Table of calculated change in volume per atom and distance to the site's neighbours for point defects in crystals that contain arsenic

We calculated the change in volume per atom and distance to the site's neighbours of 18 point defects in crystals that contain arsenic using r2SCAN as implemented in the unnamed plane-wave code, and the results are collected in the following table.

```
crystal      crystal structure                      defect  change in volume (%)  mean distance to neighbours (Å)
AlIn3BiAs3                Amm2  Se-doped, cell of 32 atoms                -1.123                             2.70
Ga2In6As7P                  Pm  Ge-doped, cell of 32 atoms                 0.069                             2.60
Al6Sb3As2P                P3m1  Si-doped, cell of 48 atoms                -1.217                             2.42
Cd2Sn2AsP3                  C2                    16.7% Se                 3.634                             2.74
Nb6AsP5                     C2  Ti-doped, cell of 60 atoms                -0.125                             2.53
OsAs2                     Pnnm   C-doped, cell of 24 atoms                -1.506                             2.33
InAs               zinc blende                    6.25% Re                -1.337                             2.41
Cu3AsS4                  I-42m   N-doped, cell of 32 atoms                -3.008                             1.93
AlInBiAs                   R3m  Si-doped, cell of 28 atoms                -0.267                             2.55
Ga3In4AsP6                  Cm  Sn-doped, cell of 28 atoms                 2.503                             2.68
In4Sb3As                 P-43m  Hg-doped, cell of 32 atoms                -0.403                             2.77
AlAs               zinc blende                     3.7% Bi                 1.308                             2.64
Ga4SbAsP2                  R3m  Sn-doped, cell of 32 atoms                -0.296                             2.56
AlGaInAsP2                  Cm  Te-doped, cell of 36 atoms                 2.672                             2.74
ZnGeAs2                  I-42d  Sn-doped, cell of 32 atoms                 1.542                             2.60
Ga2In2Sb3As                R3m  Pb-doped, cell of 32 atoms                 1.338                             2.90
Al3InBAs5                  R3m  Pb-doped, cell of 40 atoms                 0.898                             2.70
SrCuAs                P6_3/mmc  Zn-doped, cell of 24 atoms                 0.959                             2.47
```

The largest distance to the site's neighbours in the table is found for Pb-doped Ga2In2Sb3As, at 2.90 Å, and the smallest for N-doped Cu3AsS4, at 1.93 Å. Across the table, the distance to the site's neighbours generally follows the change in volume per atom: where the change in volume per atom is larger, the distance to the site's neighbours is usually larger too. This trend does not hold for every pair, however. Of Sn-doped ZnGeAs2 and Hg-doped In4Sb3As, Sn-doped ZnGeAs2 has the larger change in volume per atom (1.542 % against -0.403 %), yet its distance to the site's neighbours (2.60 Å) is smaller than that of Hg-doped In4Sb3As (2.77 Å). A mean distance to the site's neighbours of 2.67 Å is found for the 9 crystals that contain indium, against 2.47 Å for the remaining crystals.